Below are calculated density of states near the Fermi level, lattice parameter a and Fermi velocity for 9 crystals with the bcc structure. The calculations used optB86b-vdW and ran in VASP 6.6.1.

\begin{tabular}{lrrr}
\hline
crystal & DOS within 0.2 eV of the Fermi level (states/eV per atom) & a (Å) & mean Fermi velocity (×10⁵ m/s) \\
\hline
Ni & 1.64 & 2.78 & 2.71 \\
Ru & 1.99 & 3.04 & 3.67 \\
Pd & 1.29 & 3.11 & 4.75 \\
Ag & 0.28 & 3.25 & 13.79 \\
Ta & 1.33 & 3.30 & 6.02 \\
Hf & 1.80 & 3.51 & 4.02 \\
In & 0.49 & 3.77 & 14.11 \\
Pb & 0.59 & 3.95 & 12.99 \\
Na & 0.46 & 4.18 & 10.71 \\
\hline
\end{tabular}

The lattice parameter a ranges from 2.78 Å for Ni up to 4.18 Å for Na. The lattice parameter a and the Fermi velocity tend to rise together. Where the lattice parameter a is larger, the Fermi velocity is usually higher too. The tendency does not hold for Hf and Ag. With 3.51 Å against 3.25 Å, Hf has the larger lattice parameter a, but with 4.02 ×10⁵ m/s against 13.79 ×10⁵ m/s, its Fermi velocity is lower.